Crystals of space group R3m: calculated minimum direct gaps

For 11 crystals of space group R3m, the minimum direct gaps were calculated with G0W0@PBE using VASP 6.6.1 and are given below. The structures used here had been relaxed with r2SCAN in a previous step. Mean atomic masses are obtained from the chemical formula, not from the calculations.

| crystal | mean atomic mass (u) | minimum direct gap (eV) |
|---|---|---|
| Al2O3 | 20.4 | 6.7 |
| ScAlO3 | 24.0 | 5.3 |
| Si3Ge | 39.2 | 1.8 |
| GaAlAs2 | 61.6 | 1.7 |
| RbGeI3 | 107.8 | 1.5 |
| TlGeI3 | 131.5 | 1.4 |
| Al2SbP | 51.7 | 1.2 |
| YTaNi2Sn2 | 104.1 | 1.2 |
| YVNi2Sn2 | 82.4 | 1.0 |
| GaAlSb2 | 85.1 | 0.9 |
| SnPbSeS | 109.2 | 0.2 |

- Of the crystals listed, Al2O3 has the largest minimum direct gap (6.7 eV) and SnPbSeS the smallest (0.2 eV).
- In general, the mean atomic mass is lower where the minimum direct gap is larger.
- TlGeI3 and GaAlSb2 run against this tendency. The minimum direct gap is 1.4 eV for TlGeI3 and 0.9 eV for GaAlSb2, but the mean atomic mass of TlGeI3, 131.5 u, is higher than that of GaAlSb2, 85.1 u.
- Of the crystals in the table, 5 contain aluminium. Their mean minimum direct gap is 3.2 eV, while the others average 1.2 eV.